VASP was used with r2SCAN to calculate effective hole mass, minimum direct gap and volume per atom. The calculations cover 6 crystals of space group I422. The table below gives the results. The column for mean atomic mass does not come from the calculations. It is derived from the formula of each crystal.

| crystal | hole mass (mₑ) | minimum direct gap (eV) | mean atomic mass (u) | volume per atom (Å³) |
|---|---|---|---|---|
| CsKH2F4 | 3.0 | 7.29 | 31.3 | 16.163 |
| KLiSn4I10 | 2.3 | 1.71 | 111.9 | 38.725 |
| CsLiSn4Cl10 | 1.5 | 3.33 | 60.6 | 28.589 |
| KLiSn4Br10 | 1.3 | 2.72 | 82.5 | 31.218 |
| Sr2Hf2TeO5 | 0.4 | 2.19 | 74.0 | 16.678 |
| GaIn3Te4 | 0.4 | 0.39 | 115.6 | 32.209 |

Crystals with a higher mean atomic mass mostly have a larger volume per atom as well. The tendency does not hold for every pair. For Sr2Hf2TeO5, the mean atomic mass is higher than for CsLiSn4Cl10 (74.0 u and 60.6 u), but the volume per atom is smaller (16.678 Å³ and 28.589 Å³). Of the crystals in the table, 3 contain tin. Their mean volume per atom is 32.844 Å³. For the rest the mean is 21.683 Å³. The volume per atom is largest for KLiSn4I10 (38.725 Å³) and smallest for CsKH2F4 (16.163 Å³).